The minimum direct gap and lattice parameter a of 6 crystals of space group Fm-3m were calculated with revPBE in Quantum ESPRESSO, and the results are collected in the following table. Of the quantities in the table, the mean atomic mass alone is fixed by the formula and is not a calculated result.

```
crystal    minimum direct gap (eV)  a (Å)  mean atomic mass (u)
FeSn2H6                       0.18   7.29                  33.3
Ba2ZnTeO6                     0.43   8.30                  56.4
FePb2H6                       0.80   7.48                  52.9
Ba2ZnMoO6                     2.34   8.24                  53.2
Ba2HfTiO6                     2.39   8.27                  59.7
Ba2ZnWO6                      3.14   8.25                  62.0
```

The lattice parameter a ranges from 7.29 Å for FeSn2H6 to 8.30 Å for Ba2ZnTeO6. Mean atomic mass and lattice parameter a are positively correlated in this set: crystals whose mean atomic mass is higher mostly have a larger lattice parameter a. Ba2ZnWO6 and Ba2ZnTeO6 run counter to this tendency. With 62.0 u, Ba2ZnWO6 has a higher mean atomic mass than Ba2ZnTeO6 with 56.4 u, but a smaller lattice parameter a: 8.25 Å compared with 8.30 Å.